Calculated minimum direct gap, ionisation energy and electron affinity for 9 single layers. Method WC, program GPAW. Structures relaxed beforehand with rev-vdW-DF2.

| crystal | minimum direct gap (eV) | ionisation energy (eV) | electron affinity (eV) |
|---|---|---|---|
| SnBiSbTe4 | 0.864 | 5.060 | 4.410 |
| GeSe | 1.081 | 4.624 | 3.543 |
| MoTe2 | 1.094 | 4.937 | 3.842 |
| WTe2 | 1.111 | 4.761 | 3.650 |
| Ge2SeS | 1.331 | 4.686 | 3.454 |
| WSe2 | 1.639 | 5.068 | 3.430 |
| GaSe | 2.018 | 5.642 | 3.711 |
| CdMoTeO6 | 3.081 | 7.946 | 4.955 |
| As3H5O10 | 3.373 | 7.742 | 4.369 |

Crystals with a higher ionisation energy mostly have a larger minimum direct gap as well. SnBiSbTe4 and Ge2SeS go against the trend. Ionisation energy: 5.060 eV and 4.686 eV. Minimum direct gap: 0.864 eV and 1.331 eV, so the minimum direct gap of SnBiSbTe4 is smaller.